Crystals that contain silicon: band gap and bulk modulus

The table lists the band gap and bulk modulus of 6 crystals that contain silicon. All values were calculated with rVV10 in VASP.

```
crystal                    band gap (eV)  bulk modulus (GPa)
ScSiTe3 (P-31m)                    0.520                  29
ScSiSe3 (P-31m)                    1.113                  33
Si4Se7S (P3m1)                     0.306                  40
Si2SeS3 (P-3m1)                    0.894                  44
NiSi2 (fluorite)                   0.000                 134
BaSiO3 (cubic perovskite)          0.848                 176
```

Here, knowing the band gap says little about the bulk modulus.